## Table: net spin moment per atom and Fermi velocity of crystals of three elements

This entry records the net spin moment per atom and Fermi velocity of 9 crystals of three elements. The values came from PBE+D2 calculations run in Quantum ESPRESSO 7.5. Structures used here came from an earlier relaxation with PBEsol.

\begin{tabular}{lrrr}
\hline
crystal & structure & net moment per atom (μB) & mean Fermi velocity (×10⁵ m/s) \\
\hline
Ni2CuRu & R3m & 0.16 & 2.6 \\
AlFeCo2 & Heusler & 1.24 & 6.2 \\
CoNi2Ru & R-3m & 0.67 & 2.9 \\
MnPd2Sb & Heusler & 1.07 & 5.5 \\
FeCoNi & P3m1 & 1.58 & 2.5 \\
FeCoNi2 & R-3m & 1.38 & 3.2 \\
CoNi2Cu & R3m & 0.69 & 3.1 \\
LiMnPd2 & Heusler & 1.13 & 6.7 \\
MnPd2As & Heusler & 1.05 & 5.7 \\
\hline
\end{tabular}

No clear tendency linked the net spin moment per atom to the Fermi velocity among these crystals. Averaged over the 3 crystals that contain iron, the net spin moment per atom was 1.40 μB, against 0.80 μB for the rest. The net spin moment per atom was largest for FeCoNi (1.58 μB) and smallest for Ni2CuRu (0.16 μB).